### Exercise: comparing band gap and entropy at 298 K across crystals with the antifluorite structure

Let us work through a set of 9 crystals with the antifluorite structure. Their band gap and entropy at 298 K were calculated with VASP 6.6.1 at the PBE level and are listed below.

| crystal | band gap (eV) | entropy at 298 K (J/(K·mol of atoms)) |
|---|---|---|
| Ir2P | 0.00 | 31 |
| Na2O | 1.88 | 26 |
| Al2Cu | 0.00 | 26 |
| Be2B | 0.00 | 9 |
| Al2Au | 0.00 | 31 |
| Mg2Ge | 0.16 | 30 |
| Na2S | 2.46 | 32 |
| Li2S | 3.40 | 20 |
| Ru2P | 0.00 | 30 |

The band gap and the entropy at 298 K do not seem to follow each other here in any clear way. Of all the crystals listed, Na2S has the highest entropy at 298 K, 32 J/(K·mol of atoms), while Be2B has the lowest, 9 J/(K·mol of atoms).